Overview of mean nearest-neighbour distance and density in crystals that contain oxygen

Calculated with HSE06 in VASP 6.6.1, the mean nearest-neighbour distance and density of 9 crystals that contain oxygen are collected in the table below.

```
crystal,mean nearest-neighbour distance (Å),density (g/cm³)
Ca6SiSnO2 (Fm-3m),2.5839,3.2
BaLi2O2 (I4_1/amd),1.9708,3.9
LaScAl2O6 (P-3m1),1.9287,4.7
Ba2SO (Pnnm),2.7687,4.9
SiSn6O8 (F-43m),1.9371,5.2
HfTiO4 (I-4m2),1.9744,6.4
WO3 (P6/mmm),1.8965,6.5
Ba2TaBiO6 (C2/m),2.1670,8.1
SnPbO3 (I4/mcm),2.1714,9.2
```

Across the table, knowing the mean nearest-neighbour distance of a crystal says little about its density. Mean nearest-neighbour distance ranges from 1.8965 Å for WO3 to 2.7687 Å for Ba2SO.